Defect formation energy and maximum shift of a host atom of bismuth vacancies in crystals that contain bismuth

In this section I turn to 15 bismuth vacancies in crystals that contain bismuth. Their defect formation energy and maximum shift of a host atom, as listed below, come from calculations with PBE that I carried out in the unnamed plane-wave code.

```
crystal      crystal structure                                                defect  defect formation energy (eV)  max. shift of a host atom (Å)
Na2AgBi3S6                C2/m            Bi vacancy (site 1 of 2), cell of 23 atoms                          2.87                            0.6
Rb2Bi3                    Fmmm            Bi vacancy (6-fold site), cell of 29 atoms                          1.03                            1.6
CsBi                    P2_1/c            Bi vacancy (site 3 of 4), cell of 31 atoms                          0.12                            0.4
Bi2Sb2Te5Se                 Cm  Bi vacancy (next to 2 Se and 4 Te), cell of 29 atoms                          1.93                            0.7
Bi                        R-3m                          Bi vacancy, cell of 31 atoms                          1.36                            0.5
Bi2Se2O                      –     Bi vacancy (4-fold site), sheet, cell of 19 atoms                          3.32                            2.2
BiFeO3                     R3c                          Bi vacancy, cell of 29 atoms                          3.38                            0.4
Bi3SbTe6                     –     Bi vacancy (site 1 of 3), sheet, cell of 19 atoms                          1.94                            2.1
BaBiO3                    C2/m            Bi vacancy (site 1 of 2), cell of 29 atoms                          4.23                            0.3
Zr3Mo3Bi2                  R32                          Bi vacancy, cell of 31 atoms                          2.90                            0.5
PtBi2                     P31m            Bi vacancy (site 2 of 3), cell of 26 atoms                          1.14                            0.2
Bi3SbS6                      –     Bi vacancy (site 3 of 3), sheet, cell of 29 atoms                          2.80                            0.6
BaPd2BiSb                 Pmm2            Bi vacancy (4-fold site), cell of 29 atoms                          1.12                            0.1
Ti4Bi2O11                 C2/m                          Bi vacancy, cell of 33 atoms                          6.14                            0.6
Nb6BiSb                   Pm-3                          Bi vacancy, cell of 31 atoms                          3.89                            0.1
```

Between defect formation energy and maximum shift of a host atom the table shows no evident connection. Although the defect formation energy of the Bi vacancy in Bi2Se2O (3.32 eV) is close to that of the Bi vacancy in BiFeO3 (3.38 eV), their maximum shifts of a host atom differ markedly, at 2.2 Å and 0.4 Å. All defect energies refer to neutral defects, with atoms exchanged with the pure elements.